### Selenium-doped crystals and their distance to the site's neighbours and gap between filled and empty levels

For 11 selenium-doped crystals, the distance to the site's neighbours and gap between filled and empty levels were calculated with r2SCAN+rVV10. The program used was the unnamed code. The table below shows the results.

```
crystal	crystal structure	defect	mean distance to neighbours (Å)	gap between filled and empty levels (eV)
TlI	Cmcm	Se-doped, cell of 24 atoms	3.2681	0.0
InSb	zinc blende	Se-doped, cell of 32 atoms	2.7842	0.0
InAs	zinc blende	Se-doped, cell of 32 atoms	2.6798	0.0
Mo4Te5S3	Cm	Se-doped, cell of 24 atoms	2.5484	0.7
WMo3Te8	P-6m2	Se-doped, cell of 36 atoms	2.5431	0.8
ZnGeP2	I-42d	Se-doped, cell of 32 atoms	2.5049	0.0
CdSiP2	I-42d	Se-doped, cell of 32 atoms	2.5018	0.6
Ga4GeO8	C2/m	Se-doped, cell of 39 atoms	2.3952	2.6
Ga2TeS2	I4_1md	Se-doped, cell of 30 atoms	2.3689	2.4
YVO4	I4_1/a	Se-doped, cell of 24 atoms	2.2671	1.5
V2O5	Pmmn	Se-doped, cell of 28 atoms	2.1199	1.0
```

The 3 crystals that contain oxygen have a mean gap between filled and empty levels of 1.7 eV. The mean for the other crystals is 0.6 eV. Crystals with a larger gap between filled and empty levels mostly have a smaller distance to the site's neighbours. This is a tendency, not a strict rule. The tendency does not hold for Se-doped Ga4GeO8 and Se-doped V2O5. For Se-doped Ga4GeO8, the gap between filled and empty levels is 2.6 eV and the distance to the site's neighbours is 2.3952 Å. For Se-doped V2O5, they are 1.0 eV and 2.1199 Å. So Se-doped Ga4GeO8 has the larger gap between filled and empty levels but the larger distance to the site's neighbours.